### Summary of band gaps for crystals that contain arsenic

The band gaps of 8 crystals that contain arsenic were calculated with VASP 6.6.1 at the mBJ level and are collected in the table. Relaxation of the structures had been done with PBE ahead of these runs. The mean atomic mass column is derived from the formula and is not a result of the runs.

```
crystal     structure  mean atomic mass (u)  band gap (eV)
GaAsO4         P3_121                    35          5.553
In4AsP3         P-43m                    78          1.113
GaBAs2         Pmn2_1                    58          0.992
AlGa2InAs4         Cm                    73          0.982
AlInAsP          Pmm2                    62          1.704
Ga2AsP            R3m                    61          1.746
Mg2HgAsP         P3m1                    71          0.359
SbAsO5           C2/c                    40          3.457
```

- On the whole, the mean atomic mass is lower where the band gap is larger.
- One exception is In4AsP3, whose band gap of 1.113 eV is larger than the 0.359 eV of Mg2HgAsP, whilst its mean atomic mass, 78 u, is higher than 71 u.
- A second case of this kind involves AlInAsP and GaBAs2: with a band gap of 1.704 eV against 0.992 eV, AlInAsP has the larger band gap of the two, but a mean atomic mass of 62 u, which is higher than the 58 u found for GaBAs2.
- GaAsO4 has the largest band gap in the table (5.553 eV), and Mg2HgAsP the smallest band gap (0.359 eV).
- Of the crystals listed, 4 contain phosphorus. Their mean band gap is 1.230 eV, compared with 2.746 eV for the rest.